## A comparison of point defects in crystals that contain beryllium by change in volume per atom and distance to the site's neighbours

In the table I have put together the change in volume per atom and distance to the site's neighbours of 10 point defects in crystals that contain beryllium. I calculated every value myself in MACE at the MACE-MPA-0+D3(BJ) level.

| crystal | crystal structure | defect | change in volume (%) | mean distance to neighbours (Å) |
|---|---|---|---|---|
| BeBr2 | Ibam | 12.5% Se | -1.11 | 2.179 |
| ZnBeO2 | P3m1 | Li-doped, cell of 36 atoms | -0.86 | 1.886 |
| BeO | P4_2/mnm | H-doped, cell of 64 atoms | -0.75 | 1.703 |
| ZnBe3SeO3 | Pm | Cu-doped, cell of 32 atoms | -0.02 | 2.148 |
| Be3CdO4 | Pm | Ag-doped, cell of 32 atoms | 0.01 | 2.264 |
| BeCdGe2P4 | I-4 | Ga-doped, cell of 40 atoms | 0.21 | 2.368 |
| BeCdSeS | R3m | Sb-doped, cell of 28 atoms | 2.12 | 2.363 |
| K2Be2AsP | P-6m2 | Te-doped, cell of 24 atoms | 3.25 | 2.352 |
| Be4TeO7 | F-43m | P-doped, cell of 48 atoms | 3.73 | 1.926 |
| KBe2BO3F2 | R32 | Ge-doped, cell of 36 atoms | 4.26 | 1.809 |

The distance to the site's neighbours and the change in volume per atom do not seem to be related in any clear way here. If I only take the 6 crystals that contain oxygen, the mean distance to the site's neighbours is 1.956 Å. The other crystals give a mean of 2.316 Å.